Values of Debye temperature and shear modulus for crystals of space group P-3m1

Each row holds one of 10 crystals of space group P-3m1. The columns give Debye temperature and shear modulus. The values come from calculations with SevenNet-0 in SevenNet.

\begin{tabular}{lrr}
\hline
crystal & elastic Debye temperature (K) & shear modulus (GPa) \\
\hline
Ba3Nb2SnO9 & 441 & 69 \\
LaCe2O3 & 343 & 54 \\
Na2GaCoO4 & 445 & 40 \\
Na2CrCoO4 & 449 & 38 \\
Y2O3 & 368 & 37 \\
BeAl2Ni3 & 351 & 32 \\
AlAu2PbO4 & 231 & 28 \\
SrPb2F6 & 258 & 26 \\
Ce2TeS2 & 206 & 20 \\
TiTl2F6 & 139 & 7 \\
\hline
\end{tabular}

Where the shear modulus is higher, the Debye temperature is usually higher too. The tendency fails for Ba3Nb2SnO9 and Na2CrCoO4. The shear modulus is 69 GPa for Ba3Nb2SnO9 and 38 GPa for Na2CrCoO4. The Debye temperature is 441 K for Ba3Nb2SnO9 and 449 K for Na2CrCoO4, so that of Ba3Nb2SnO9 is lower. Averaged over the 6 crystals that contain oxygen, the shear modulus is 44 GPa. Averaged over the others, it is 21 GPa. Calculations of this kind do not show whether all of these crystals can be made. Some of them exist only on paper.